## Computed formation energy and mean nearest-neighbour distance of crystals that contain lithium

The table lists 10 crystals that contain lithium with their formation energy and mean nearest-neighbour distance, calculated with LDA in VASP 6.6.1. Only the mean atomic mass is taken from the formula. The other values are calculated. These results say nothing about whether each crystal can be made. Several exist only as calculated structures.

```
crystal             mean atomic mass (u)  formation energy (eV/atom)  mean nearest-neighbour distance (Å)
Li8SiGeO8 (Amm2)                   15.79                       -2.48                                1.796
Li2SiGeO5 (Cc)                     21.62                       -2.56                                1.699
Li6NiCl8 (Fm-3m)                   25.60                       -1.77                                2.415
LiZn (Fd-3m)                       36.16                       -0.23                                2.576
SrLiZrNbO6 (F-43m)                 37.47                       -3.16                                2.158
NaLi2Sb (Heusler)                  39.66                       -0.64                                2.885
NaLiTaNbO6 (R3)                    39.98                       -2.96                                1.964
KLiNb2S6 (R32)                     42.42                       -1.02                                2.457
Li2AgSb (Heusler)                  60.88                       -0.44                                2.758
LiIn2Pd (Heusler)                  85.75                       -0.53                                2.789
```

The mean nearest-neighbour distance and the formation energy tend to rise together: a larger mean nearest-neighbour distance usually means a higher formation energy. For NaLi2Sb and LiZn, the mean nearest-neighbour distance is 2.885 Å and 2.576 Å, and the formation energy is -0.64 eV/atom and -0.23 eV/atom. Here the crystal with the larger mean nearest-neighbour distance has the lower formation energy, against the tendency. Among these crystals, Li2SiGeO5 has the smallest mean nearest-neighbour distance, 1.699 Å, while that of NaLi2Sb is largest, 2.885 Å.